# Films that contain germanium: maximum atomic spin moment and surface energy

The table lists the maximum atomic spin moment and surface energy of 17 films that contain germanium, calculated with PBEsol in the unnamed code.

| crystal | crystal structure | film | max. spin moment of an atom (μB) | surface energy (J/m²) |
|---|---|---|---|---|
| BaCo2Ge2(100) | I4/mmm | 4.0 Å | 0.5 | 1.3 |
| FeGe(001) | P2_13 | 4.6 Å | 2.1 | 1.5 |
| Co5Si3Ge2(101) | P4/mmm | 10.8 Å | 0.6 | 1.5 |
| MnPdGe(10-10) | P-62m | 10.1 Å | 3.5 | 1.6 |
| HfFe6Ge6(10-11) | P6/mmm | 3.8 Å | 2.2 | 1.6 |
| GdYGe2(010) | Amm2 | 4.3 Å | 7.0 | 1.8 |
| VCo6Ge6(10-11) | P6/mmm | 11.2 Å | 1.1 | 1.8 |
| LiFe6Ge4(10-11) | R-3m | 8.4 Å | 1.9 | 1.8 |
| Fe3Ge2(11-20) | P-6m2 | 5.9 Å | 2.1 | 1.8 |
| NbNiGe2(101) | P4/nmm | 10.1 Å | 0.0 | 2.0 |
| ThMn2Ge2(100) | I4/mmm | 6.0 Å | 2.6 | 2.0 |
| TiMnRhGe(110) | F-43m | 10.5 Å | 2.8 | 2.2 |
| MnReGe2(001) | P2_1 | 14.4 Å | 2.5 | 2.3 |
| HfMnGe(10-10) | P-62m | 11.3 Å | 2.7 | 2.4 |
| Fe2Co3Ge(10-10) | P-3m1 | 3.4 Å | 2.9 | 2.5 |
| HfFeGe(10-10) | P-62m | 11.2 Å | 2.0 | 2.5 |
| TiCoGe(10-10) | P-62m | 21.1 Å | 0.9 | 2.7 |

The maximum atomic spin moment and the surface energy show no clear relation in this table. The mean maximum atomic spin moment is 1.2 μB among the 5 crystals that contain cobalt and 2.6 μB among the others. At 7.0 μB, the maximum atomic spin moment of GdYGe2(010) is the largest in the set. That of NbNiGe2(101), 0.0 μB, is the smallest.